Below are the formation energy, maximum zone-centre phonon frequency without LO shift, volume per atom and bulk modulus of 12 crystals that contain iodine. They were calculated, not measured. The method was PET-MAD-S 1.6, and the program was UPET.

```
crystal             formation energy (eV/atom)  max. phonon at Γ, no LO shift (cm⁻¹)  volume per atom (Å³)  bulk modulus (GPa)
RbI3 (I4/mmm)                           -0.880                                 128.3                  43.3                12.2
Cs2LiAlI6 (P4/mmm)                      -1.380                                 333.8                  40.1                14.1
TlPbI3 (Pnma)                           -0.919                                 119.0                  41.7                15.7
RbPbI3 (Cmcm)                           -1.324                                 109.2                  44.4                16.0
Na3LiI4 (R-3m)                          -1.577                                 252.5                  31.5                19.3
K2AgWI6 (Fm-3m)                         -0.677                                 159.6                  37.9                24.3
Sr2TlAsI2 (P-6m2)                       -1.388                                 167.2                  37.9                25.5
La2I3Br3 (P-6)                          -2.189                                 147.7                  35.3                27.3
Li2CuTeS3I (Cm)                         -0.697                                 388.8                  23.7                29.4
Ca4AsPI2 (C2/m)                         -1.703                                 258.6                  30.4                34.1
Cd2SbI (P4/mmm)                         -0.224                                 132.8                  29.1                39.5
CaAg2IN (P4/mmm)                        -0.327                                 406.5                  20.4                62.2
```

In most pairs of crystals, the one with the higher maximum zone-centre phonon frequency without LO shift has the smaller volume per atom. Compare Cs2LiAlI6 with Cd2SbI. Cs2LiAlI6 has the higher maximum zone-centre phonon frequency without LO shift of the two, 333.8 cm⁻¹ against 132.8 cm⁻¹. Its volume per atom is still larger, 40.1 Å³ against 29.1 Å³. This pair is an exception.